Table of density of states near the Fermi level and distance to the site's neighbours for point defects in crystals that contain indium

This page collects calculated density of states near the Fermi level and distance to the site's neighbours for 17 point defects in crystals that contain indium. The calculations were carried out in the unnamed code at the r2SCAN level.

| crystal | crystal structure | defect | DOS within 0.4 eV of the Fermi level (states/eV per atom) | mean distance to neighbours (Å) |
|---|---|---|---|---|
| InPt7 | Fm-3m | Ga-doped, cell of 64 atoms | 1.105 | 2.769 |
| InNi3 | Cu3Au type | Pt-doped, cell of 32 atoms | 0.734 | 2.675 |
| In2AuSn2 | C222 | 25% As | 0.388 | 2.803 |
| Ti2In5 | P4/mbm | Cd-doped, cell of 28 atoms | 0.653 | 3.049 |
| GaInTe2 | Pm | 8.33% Cd | 0.356 | 3.025 |
| Sc3InN2 | P6_3/mmc | 25% P | 0.324 | 2.516 |
| InNi | CsCl type | Zn-doped, cell of 32 atoms | 0.472 | 2.619 |
| ScGa2InSe6 | P-3m1 | Cl-doped, cell of 30 atoms | 0.337 | 2.520 |
| InAs | rock salt | Sn-doped, cell of 32 atoms | 0.527 | 2.844 |
| Sr2InPd2 | C2/c | 12.5% Pb | 0.432 | 2.842 |
| InNi3Sn2 | P6/mmm | Mg-doped, cell of 36 atoms | 0.411 | 2.646 |
| BaIn9Ir2 | P6/mmm | Sn-doped, cell of 24 atoms | 0.258 | 3.190 |
| In5Sb4P | R3m | Sn-doped, cell of 30 atoms | 0.126 | 2.781 |
| Sc3InN | Pm-3m | Cd-doped, cell of 35 atoms | 0.435 | 3.141 |
| ThInNi | P-62m | 11.1% Pt | 0.551 | 3.006 |
| InP | rock salt | N-doped, cell of 32 atoms | 0.388 | 2.605 |
| Ba2MgInGe2 | Pmm2 | Cd-doped, cell of 24 atoms | 0.412 | 2.665 |

Of all crystals in the table, Sc3InN2 with 25% P has the smallest distance to the site's neighbours (2.516 Å) and Sn-doped BaIn9Ir2 the largest (3.190 Å). In this table, density of states near the Fermi level and distance to the site's neighbours do not appear to be related in any clear way.